We now look at 11 films with (100) faces. Their minimum direct gap and ionisation energy, as given below, come from PBE calculations carried out in GPAW. All structures had first been relaxed with PBEsol, and the calculations were then done on those structures.

<table>
<tr><th>crystal</th><th>crystal structure</th><th>film</th><th>minimum direct gap (eV)</th><th>ionisation energy (eV)</th></tr>
<tr><td>Te8Se(100)</td><td>C2</td><td>14.8 Å</td><td>0.53</td><td>4.68</td></tr>
<tr><td>Al4GaAs5(100)</td><td>Imm2</td><td>6.0 Å</td><td>0.56</td><td>5.27</td></tr>
<tr><td>Al3SbAs2(100)</td><td>Imm2</td><td>10.3 Å</td><td>0.93</td><td>5.15</td></tr>
<tr><td>AlGaInN3(100)</td><td>P2_1</td><td>9.8 Å</td><td>1.40</td><td>5.42</td></tr>
<tr><td>Y2Si3N4O3(100)</td><td>P-42_1m</td><td>7.6 Å</td><td>1.46</td><td>4.40</td></tr>
<tr><td>Zn2HgTe2Se(100)</td><td>Imm2</td><td>4.3 Å</td><td>1.72</td><td>5.22</td></tr>
<tr><td>Cd4HgTe5(100)</td><td>Imm2</td><td>4.6 Å</td><td>2.03</td><td>5.18</td></tr>
<tr><td>Ta2O5(100)</td><td>Pmmn</td><td>7.7 Å</td><td>2.97</td><td>6.42</td></tr>
<tr><td>GaNO4(100)</td><td>I-4</td><td>4.5 Å</td><td>3.36</td><td>7.46</td></tr>
<tr><td>SiO2(100)</td><td>P4_12_12</td><td>7.6 Å</td><td>5.71</td><td>7.99</td></tr>
<tr><td>CsScF4(100)</td><td>I-4m2</td><td>4.1 Å</td><td>6.10</td><td>7.75</td></tr>
</table>

Among these crystals, SiO2(100) has the highest ionisation energy, at 7.99 eV, and Y2Si3N4O3(100) the lowest ionisation energy, at 4.40 eV. Crystals with a higher ionisation energy mostly have a larger minimum direct gap as well, although this is a tendency rather than a strict rule. Compare Al4GaAs5(100) with Y2Si3N4O3(100). Although the ionisation energy of Al4GaAs5(100) (5.27 eV) is higher than that of Y2Si3N4O3(100) (4.40 eV), the minimum direct gap of Al4GaAs5(100) (0.56 eV) is smaller than that of Y2Si3N4O3(100) (1.46 eV). If we separate out the 3 crystals that contain tellurium, their ionisation energy averages 5.03 eV. For the rest, the average is 6.23 eV.